# Computed band gap, formation energy, density and effective hole mass of crystals of 5 elements

This table covers 12 crystals of 5 elements. Its columns show the band gap, formation energy, density and effective hole mass. Each value is the result of a calculation with r2SCAN, done in the unnamed plane-wave code.

```
crystal         structure  band gap (eV)  formation energy (eV/atom)  density (g/cm³)  hole mass (mₑ)
AlGa2InSbAs3           Pm            0.7                     -0.3915              5.1           0.129
Zn3Ga3Sb2AsS3          Cm            0.6                     -0.5541              4.9           0.169
Na4Ag3AuTe2Se2       Fmm2            0.4                     -0.6501              6.0           0.187
Ba3SrH6Se12N2         P-6            0.3                     -0.5914              4.3           1.016
AlGaIn2Sb3As           Cm            0.4                     -0.2837              5.2           0.079
YBiSbBrO4          I4/mmm            1.4                     -2.2033              7.0           1.118
RbLiTaNbO6            R3m            3.0                     -2.7519              5.9           1.609
Al6Ag2AsP3Te4        Fmm2            0.9                     -0.5260              4.3           0.655
Cu2AgC3S3N3            Cm            2.4                      0.1341              3.0           0.753
ZrHf2Ti4SnO16          C2            3.4                     -3.2688              6.6           2.280
CdCu2SiTe3Se           Cm            0.7                     -0.2813              5.7           0.216
BaSrCa2Sb2O          I4mm            1.0                     -1.8966              4.6           0.266
```

Sort the crystals by effective hole mass, and the band gap mostly climbs along with it. Ba3SrH6Se12N2 and AlGa2InSbAs3 go against the trend. The effective hole mass is 1.016 mₑ for Ba3SrH6Se12N2 and 0.129 mₑ for AlGa2InSbAs3. But the band gap is 0.3 eV for Ba3SrH6Se12N2 and 0.7 eV for AlGa2InSbAs3, so it is smaller for Ba3SrH6Se12N2. At the top for effective hole mass stands ZrHf2Ti4SnO16, with 2.280 mₑ. At the bottom stands AlGaIn2Sb3As, with 0.079 mₑ. Group the crystals by whether they contain oxygen. The 4 that do have a mean effective hole mass of 1.318 mₑ. The others have 0.401 mₑ. Whether all of these crystals can be made is a separate question. These calculations do not answer it. Some of the crystals are known only on paper.